For 9 crystals that contain aluminium, effective electron mass and mean nearest-neighbour distance were calculated with PBEsol in VASP 6.6.1. The table sums up what came out.

```
crystal              electron mass (mₑ)  mean nearest-neighbour distance (Å)
La3AlO6 (R32)                      0.56                               2.1305
Sc4AlGa2InN8 (P2/m)                0.39                               2.1282
AlInAsP (Cm)                       0.10                               2.4347
Li4TaAlO6 (Amm2)                   1.38                               1.8708
Al3GaAs2P2 (Pm)                    0.20                               2.3899
Mg2Al3GaO8 (R-3m)                  0.35                               1.9336
Al2B2PN3 (P3m1)                    0.56                               1.7024
Al3GaSb3As (Pm)                    0.16                               2.5659
AlGa4InP6 (Cm)                     0.22                               2.3661
```

- The mean nearest-neighbour distance is largest for Al3GaSb3As, at 2.5659 Å, and smallest for Al2B2PN3, at 1.7024 Å.
- Sorting by effective electron mass mostly sorts by mean nearest-neighbour distance in reverse: crystals with a larger effective electron mass generally show a smaller mean nearest-neighbour distance.
- The trend breaks for La3AlO6 and Mg2Al3GaO8. With 0.56 mₑ against 0.35 mₑ, the effective electron mass of La3AlO6 is larger, while its mean nearest-neighbour distance of 2.1305 Å is larger than the 1.9336 Å of Mg2Al3GaO8.